Below you'll find 10 crystals of space group P4/nmm with their Poisson's ratio, elastic constant C13, shear modulus and mean nearest-neighbour distance. These are calculated values. The method was PET-OMAD-S, run in UPET.

| crystal | Poisson's ratio | C13 (GPa) | shear modulus (GPa) | mean nearest-neighbour distance (Å) |
|---|---|---|---|---|
| ZrVN | 0.25 | 107.3 | 123 | 2.083 |
| LiBe2Ge2 | 0.27 | 27.8 | 39 | 2.382 |
| CaZnSbF | 0.31 | 32.4 | 22 | 2.536 |
| TaSiGe | 0.26 | 101.9 | 91 | 2.596 |
| SrZnSbF | 0.33 | 39.0 | 19 | 2.604 |
| TaSiBi | 0.25 | 89.2 | 71 | 2.728 |
| NaLiTe | 0.25 | 15.1 | 15 | 2.900 |
| BaHI | 0.24 | 17.6 | 16 | 2.939 |
| HfCd | 0.27 | 56.8 | 44 | 3.041 |
| NaMgBi | 0.26 | 11.5 | 14 | 3.053 |

The elastic constant C13 ranges from 11.5 GPa for NaMgBi to 107.3 GPa for ZrVN. Crystals with a higher shear modulus mostly have a higher elastic constant C13 as well. It is a tendency, not a strict rule. LiBe2Ge2 and SrZnSbF go against this. LiBe2Ge2 has the higher shear modulus, 39 GPa against 19 GPa. Yet its elastic constant C13 is lower, 27.8 GPa against 39.0 GPa.